For 11 crystals of space group I4mm that contain tin, the band gap and density were computed with VASP 6.6.1 using r2SCAN. The values are collected in the table below.

| crystal | band gap (eV) | density (g/cm³) |
|---|---|---|
| Ca3HfSnO7 | 3.846 | 5.38 |
| Sr3HfSnO7 | 3.772 | 6.43 |
| Ba3HfSnO7 | 3.587 | 7.28 |
| ZnSnO2 | 1.622 | 5.64 |
| CdSnO2 | 1.011 | 6.07 |
| SnPb4Se2S3 | 0.208 | 7.25 |
| Ir5Sn7 | 0.000 | 12.47 |
| HfZn3SnO7 | 0.000 | 6.59 |
| Ba4TiSn3S12 | 0.000 | 4.12 |
| CuSnO2 | 0.000 | 5.78 |
| Ca4SnAs | 0.000 | 3.29 |

No clear relation between band gap and density emerges from this table. The series Ca3HfSnO7 3.846 eV, Sr3HfSnO7 3.772 eV, Ba3HfSnO7 3.587 eV descends one group of the periodic table, and the band gap decreases steadily along it.